The table lists the maximum atomic spin moments of 12 crystals of four elements, as calculated with LDA in FLEUR. Prior to these calculations, the structures were relaxed with r2SCAN. The mean atomic mass follows from the composition and is therefore not a calculated result.

```
crystal     structure  max. spin moment of an atom (μB)  mean atomic mass (u)
Mn2PbTe2Se       Imm2                              4.22                 108.5
MnFeBi2O6         R-3                              3.49                  62.5
MnFeNiPd         P4mm                              3.44                  69.0
Ba2CoWO6        Fm-3m                              2.57                  61.3
Fe4Co2SiGe     Pmn2_1                              2.57                  55.2
Ca2CoWO6        Fm-3m                              2.51                  41.9
NaY2FeO6          R-3                              2.27                  35.3
NaLa2FeO6         R-3                              2.25                  45.3
NaSc2FeO6         R-3                              2.24                  26.5
Ca2LaRuO6         R-3                              1.72                  41.6
La2TiNiO6       Fm-3m                              1.51                  48.0
La3TiAl2O9       Cmmm                              0.40                  44.2
```

As a rule, crystals whose maximum atomic spin moment is larger also have a higher mean atomic mass. One departure is seen for NaY2FeO6, whose maximum atomic spin moment of 2.27 μB is larger than the 1.51 μB of La2TiNiO6, while its mean atomic mass of 35.3 u is lower than the 48.0 u of La2TiNiO6.

No steady trend in the maximum atomic spin moment is seen along the series NaSc2FeO6 2.24 μB, NaY2FeO6 2.27 μB, NaLa2FeO6 2.25 μB, in which a single element moves down its group. A mean maximum atomic spin moment of 3.72 μB is found for the 3 crystals that contain manganese. The others average 2.00 μB.